## Films that contain gallium: density of states near the Fermi level and work function

I ran PBEsol calculations in GPAW for 10 films that contain gallium. The table gives their density of states near the Fermi level and work function.

| crystal | crystal structure | film | DOS within 0.2 eV of the Fermi level (states/eV per atom) | work function (eV) |
|---|---|---|---|---|
| SrAlGa(11-20) | – | 11 Å, Al at the surface | 0.90 | 3.652 |
| BaSrAlGa3(11-20) | P3m1 | 8.8 Å | 0.80 | 3.266 |
| Ca2GaAg(010) | Amm2 | 4.1 Å | 0.73 | 2.603 |
| Ga3Co(100) | P4_2/mnm | 9.3 Å | 0.55 | 4.412 |
| ZnAl2Ga2Pt(010) | R3m | 8.4 Å | 0.47 | 4.473 |
| Li2GaRh(110) | F-43m | 8.4 Å | 0.43 | 3.652 |
| Ga3InAu2(111) | – | 14 Å, In at the surface | 0.40 | 3.929 |
| Al3Ga5In2Au5(110) | – | 11 Å, In at the surface | 0.33 | 4.378 |
| AlGaAu(110) | – | 11 Å, Al at the surface | 0.31 | 4.633 |
| Ga3Pt2(0001) | P-3m1 | 20.9 Å | 0.21 | 4.438 |

The highest density of states near the Fermi level belongs to SrAlGa(11-20), with 0.90 states/eV per atom. The lowest belongs to Ga3Pt2(0001), with 0.21 states/eV per atom. Crystals with a larger work function mostly have a lower density of states near the Fermi level. It is a tendency, not a strict rule. Against this, ZnAl2Ga2Pt(010) has a larger work function than Al3Ga5In2Au5(110) (4.473 eV against 4.378 eV). Its density of states near the Fermi level, 0.47 states/eV per atom, is higher than that of Al3Ga5In2Au5(110), 0.33 states/eV per atom. Split the table by whether the crystals contain gold. The 3 that do average 0.35 states/eV per atom in density of states near the Fermi level, the others 0.58 states/eV per atom. Ga3Co(100) and Ga3Pt2(0001) have nearly the same work function, 4.412 eV and 4.438 eV. Their density of states near the Fermi level differs clearly, 0.55 states/eV per atom against 0.21 states/eV per atom.